Calculated surface energy, electron affinity, band gap and mean nearest-neighbour distance of films that contain oxygen

Here we compare 13 films that contain oxygen. For each one the table gives the surface energy, electron affinity, band gap and mean nearest-neighbour distance. The values come from AM05 calculations in SIESTA.

| crystal | crystal structure | film | surface energy (J/m²) | electron affinity (eV) | band gap (eV) | mean nearest-neighbour distance (Å) |
|---|---|---|---|---|---|---|
| CsClO3(11-20) | R3m | 6.3 Å | 0.13 | 0.9 | 5.23 | 1.85 |
| RbReO4(001) | I4_1/a | 16.2 Å | 0.12 | 3.1 | 4.19 | 1.95 |
| SiO2(0001) | P3_121 | 10.9 Å | 2.43 | 4.7 | 3.75 | 1.61 |
| ZrHfO4(001) | P2_1 | 10.5 Å | 2.57 | 0.7 | 2.78 | 2.02 |
| GeO2(0001) | P3_221 | 7.6 Å | 0.81 | 5.6 | 2.53 | 1.78 |
| Ta2ZnO6(001) | P4_2/mnm | 13.7 Å | 2.02 | 4.6 | 2.44 | 1.92 |
| AgAsO2(001) | C2 | 18.9 Å | 0.32 | 2.7 | 2.29 | 1.92 |
| RbLaO2(11-20) | R-3m | 5.6 Å | 0.96 | 0.4 | 1.97 | 2.45 |
| NbCuO3(100) | C2/m | 5.1 Å | 0.28 | 4.3 | 1.92 | 1.84 |
| BaO(110) | rock salt | 5.9 Å | 1.13 | 0.7 | 0.99 | 2.66 |
| In2O3(10-11) | R-3c | 9.2 Å | 1.50 | 5.5 | 0.82 | 2.09 |
| Ta2O5(010) | Cmmm | 13.1 Å | 0.71 | 4.5 | 0.80 | 1.93 |
| Cu2O(111) | Pn-3m | 4.9 Å | 0.96 | 4.5 | 0.77 | 1.84 |

In this table the mean nearest-neighbour distance and the band gap show no clear relation. Cu2O(111) shows the smallest band gap, 0.77 eV. CsClO3(11-20) shows the largest, 5.23 eV.